**A table of crystals that contain aluminium with their minimum direct gaps**

We calculated the minimum direct gaps of 19 crystals that contain aluminium with G0W0@r2SCAN in VASP 6.6.1, and the table collects the results. The structures used here had first been relaxed with HSE06. The mean atomic mass needs no calculation beyond the formula itself.

| crystal | minimum direct gap (eV) | mean atomic mass (u) |
|---|---|---|
| AlSb (zinc blende) | 2.53 | 74.37 |
| AlGa2As2P (Imm2) | 2.15 | 57.87 |
| GaAlP2 (P3m1) | 2.60 | 39.66 |
| BaTiAl2O6 (R32) | 3.43 | 33.52 |
| AlBN2 (R3m) | 5.55 | 16.45 |
| Al3Ga3Sb2As3P (Cm) | 1.86 | 65.78 |
| Al2Ga3As5 (Imm2) | 2.04 | 63.77 |
| BaHfAl2O6 (R32) | 5.12 | 46.58 |
| Al2BAs3 (Imm2) | 1.84 | 48.26 |
| NbAlO4 (P2_12_12) | 4.35 | 30.65 |
| La2ScAlO6 (C2/m) | 5.71 | 44.58 |
| Sc3Al4GaN8 (Cm) | 4.53 | 26.54 |
| AlBAs2 (P3m1) | 0.87 | 46.91 |
| AlInP2 (I-42d) | 2.28 | 50.94 |
| SrZrAl2O6 (R32) | 5.43 | 32.88 |
| GaAlAs2 (P3m1) | 1.82 | 61.64 |
| Al2CuAsSe2 (I-4m2) | 1.54 | 58.40 |
| MgAl4As4Se (R3m) | 2.84 | 51.09 |
| GaAlAs2 (I-42d) | 1.93 | 61.64 |

The largest minimum direct gap belongs to La2ScAlO6, at 5.71 eV. The smallest belongs to AlBAs2, at 0.87 eV. The minimum direct gap and the mean atomic mass tend to move in opposite directions: a larger minimum direct gap usually means a lower mean atomic mass. The tendency does not hold for AlSb and AlBAs2. Although AlSb has the larger minimum direct gap, 2.53 eV compared with 0.87 eV, its mean atomic mass of 74.37 u is higher than the 46.91 u of AlBAs2. Of the crystals listed, 5 contain oxygen. Their mean minimum direct gap is 4.81 eV, compared with 2.46 eV for the others.